## Crystals that contain oxygen: band gaps

For 12 crystals that contain oxygen, the band gaps were calculated with SIESTA at the revPBE+D3(BJ) level and are given in the table. The geometries were taken from earlier relaxations with PBEsol. Unlike the other columns, the mean atomic mass is not calculated but taken from the formula.

```
crystal	structure	mean atomic mass (u)	band gap (eV)
LiAlO2	P4_12_12	16	4.8
Si3CO8	Cmmm	19	2.1
SiO2	P6_3/mmc	20	6.3
Mg4ZnO5	I4/mmm	24	3.0
Si2GeO6	C222	25	4.7
ZnAl2O4	spinel	26	4.2
SiGeO4	P2_1	27	4.3
Ge3CO8	Cmmm	30	0.7
Sn3CO8	Cmmm	41	0.0
MgZn4Cd3O8	P3m1	47	0.6
LaGaO3	R-3c	51	3.8
Bi4PIO4	C2/m	106	0.3
```

For most crystals in the table, a larger band gap corresponds to a lower mean atomic mass. One exception is SiGeO4. Its band gap is larger than that of Si3CO8 (4.3 eV against 2.1 eV), but its mean atomic mass, 27 u, is higher than that of Si3CO8, 19 u. For Si3CO8 2.1 eV, Ge3CO8 0.7 eV, Sn3CO8 0.0 eV, where only one element changes down its group, the band gap becomes smaller at every step.